## Shear modulus, elastic constant C13 and longitudinal speed of sound of crystals of space group P6_3/mmc

For 8 crystals of space group P6_3/mmc, the shear modulus, elastic constant C13 and longitudinal speed of sound were calculated with PBE in VASP 6.6.1 and collected in the table below.

| crystal | shear modulus (GPa) | C13 (GPa) | longitudinal speed of sound (km/s) |
|---|---|---|---|
| RbLiS | 17.95 | 12 | 4.3 |
| AlAuS2 | 31.30 | 48 | 4.5 |
| TaMoN2 | 239.59 | 182 | 7.4 |
| Li3Sb | 24.07 | 2 | 4.5 |
| Nb2BP | 139.05 | 144 | 7.7 |
| AlAuSe2 | 22.26 | 38 | 3.7 |
| Na3P | 14.61 | 7 | 5.0 |
| TiMoN2 | 205.91 | 153 | 9.0 |

A higher elastic constant C13 tended to go with a higher shear modulus in this table. An example that did not follow was RbLiS against Li3Sb. The elastic constant C13 was 12 GPa for RbLiS and 2 GPa for Li3Sb, yet the shear modulus of RbLiS (17.95 GPa) was lower than that of Li3Sb (24.07 GPa). TaMoN2 came out with the highest elastic constant C13 (182 GPa), while Li3Sb had the lowest (2 GPa).